# Crystals that contain tantalum: minimum direct gap and effective electron mass

I ran mBJ calculations in VASP 6.6.1 on 9 crystals that contain tantalum, and the table below collects their minimum direct gap and effective electron mass. All calculations start from structures relaxed with r2SCAN.

| crystal | structure | minimum direct gap (eV) | electron mass (mₑ) |
|---|---|---|---|
| TaIrSn | half-Heusler | 1.719 | 0.30 |
| ScTaPb2O6 | C2/m | 3.507 | 0.38 |
| TaSbO5 | Cmcm | 2.690 | 0.44 |
| YTaPb2O6 | Pmm2 | 3.544 | 0.46 |
| Sr3Ta2O8 | R-3m | 6.260 | 0.52 |
| LiTaO3 | R-3c | 4.777 | 0.79 |
| Ta2O5 | Pbam | 4.304 | 0.83 |
| LaTaO4 | P-4m2 | 3.910 | 1.04 |
| Y3Ta2Al3O14 | C2 | 4.636 | 2.06 |

Y3Ta2Al3O14 has the largest effective electron mass here (2.06 mₑ), while TaIrSn has the smallest (0.30 mₑ). The effective electron mass and the minimum direct gap tend to rise together in this table. I note an exception in LaTaO4 and Sr3Ta2O8. The effective electron mass is 1.04 mₑ for LaTaO4 and 0.52 mₑ for Sr3Ta2O8, and the minimum direct gap is 3.910 eV and 6.260 eV, so the minimum direct gap of LaTaO4 is smaller.